Below are 9 oxygen interstitials. Their maximum gap near the Fermi level and defect formation energy were calculated using r2SCAN as implemented in VASP 6.6.1.

| crystal | crystal structure | defect | max. gap near the Fermi level (eV) | defect formation energy (eV) |
|---|---|---|---|---|
| MgO | rock salt | O interstitial, cell of 55 atoms | 5.13 | 8.922 |
| Si3SnO8 | Cmmm | O interstitial, cell of 25 atoms | 4.43 | 2.922 |
| BaSc2Se4O12 | P-1 | O interstitial, cell of 39 atoms | 4.27 | 0.003 |
| MgZnSiO4 | Imma | O interstitial, cell of 29 atoms | 3.79 | 1.613 |
| K2TaNbO6 | Amm2 | O interstitial, cell of 31 atoms | 2.43 | 1.783 |
| MgMnO2 | P2_1/m | O interstitial, cell of 33 atoms | 2.13 | 2.053 |
| Ga2InP3 | I-4m2 | O interstitial, cell of 31 atoms | 1.51 | −1.458 |
| Ga6AsP5 | P3m1 | O interstitial, cell of 37 atoms | 1.14 | −1.258 |
| MgZn3Cd2O6 | Cm | O interstitial, cell of 37 atoms | 1.12 | 0.745 |

Crystals with a higher defect formation energy tend to have a larger maximum gap near the Fermi level as well. Not every pair fits. The O interstitial in MgMnO2 has a defect formation energy of 2.053 eV and the O interstitial in BaSc2Se4O12 one of 0.003 eV, yet the maximum gap near the Fermi level of the O interstitial in MgMnO2 (2.13 eV) is smaller than that of the O interstitial in BaSc2Se4O12 (4.27 eV). The tendency also fails for the O interstitial in MgZn3Cd2O6 and the O interstitial in Ga2InP3, where the O interstitial in MgZn3Cd2O6 has the higher defect formation energy, at 0.745 eV against −1.458 eV, while its maximum gap near the Fermi level of 1.12 eV is smaller than the 1.51 eV of the O interstitial in Ga2InP3. The maximum gap near the Fermi level ranges from 1.12 eV for the O interstitial in MgZn3Cd2O6 to 5.13 eV for the O interstitial in MgO.